# Crystals of four elements, minimum direct gaps

Here are 9 crystals of four elements. Their minimum direct gaps were calculated with mBEEF in VASP. Geometries come from an earlier relaxation with r2SCAN. The mean atomic mass needs no calculation, just the formula. Calculations like these don't show whether all of these crystals can be made, and some exist only on paper.

```json
[
  {"crystal": "Cu2ZnSnS4", "structure": "P-42m", "mean atomic mass (u)": 55, "minimum direct gap (eV)": 0.326},
  {"crystal": "Cu2ZnSnS4", "structure": "I-42m", "mean atomic mass (u)": 55, "minimum direct gap (eV)": 0.389},
  {"crystal": "Pb6Te3SeS2", "structure": "Pmmm", "mean atomic mass (u)": 147, "minimum direct gap (eV)": 0.399},
  {"crystal": "Cu2ZnSnS4", "structure": "P-42c", "mean atomic mass (u)": 55, "minimum direct gap (eV)": 0.498},
  {"crystal": "Cu2ZnSnS4", "structure": "I-4", "mean atomic mass (u)": 55, "minimum direct gap (eV)": 0.522},
  {"crystal": "YSc2InN4", "structure": "Cm", "mean atomic mass (u)": 44, "minimum direct gap (eV)": 1.900},
  {"crystal": "LaMgPO", "structure": "R-3m", "mean atomic mass (u)": 53, "minimum direct gap (eV)": 2.683},
  {"crystal": "LaYV2O8", "structure": "I-4", "mean atomic mass (u)": 38, "minimum direct gap (eV)": 3.308},
  {"crystal": "LiInSi2O6", "structure": "C2/c", "mean atomic mass (u)": 27, "minimum direct gap (eV)": 4.822}
]
```

The largest minimum direct gap belongs to LiInSi2O6 (4.822 eV) and the smallest to Cu2ZnSnS4 (P-42m) (0.326 eV). Where the mean atomic mass is higher, the minimum direct gap is mostly smaller. One exception is Pb6Te3SeS2. Its mean atomic mass is higher than that of Cu2ZnSnS4 (P-42m) (147 u vs 55 u), but its minimum direct gap is larger (0.399 eV vs 0.326 eV).